# Calculated elastic constant C12 and elastic constant C13 for crystals that contain bismuth

We calculated the elastic constant C12 and elastic constant C13 of 11 crystals that contain bismuth with PBE+D3(BJ), using VASP 6.6.1. The results are listed below.

```
crystal    structure  C12 (GPa)  C13 (GPa)
BiSbI6            R3          8          6
BiTe           P-3m1         19         30
Bi2Te2S         R-3m         21         25
BiAsTeSe2        R3m         27         28
InBiTeSe2        R3m         34         25
InBi          P4/nmm         37         29
BiIO          P4/nmm         43         17
LaBiTe2O      P4/nmm         50         34
LiBiSO        P4/nmm         63         45
LuBiS2O       P4/nmm         64         38
Bi2Se2O       P4/nmm         67         39
```

LiBiSO has the highest elastic constant C13 in the table, 45 GPa, and BiSbI6 has the lowest elastic constant C13, 6 GPa. Crystals with a higher elastic constant C13 mostly have a higher elastic constant C12 as well. BiTe and BiIO go against this tendency. BiTe has the higher elastic constant C13 (30 GPa against 17 GPa), yet its elastic constant C12 is lower: 19 GPa against 43 GPa. The 5 crystals that contain oxygen have a mean elastic constant C13 of 35 GPa, the others a mean of 24 GPa.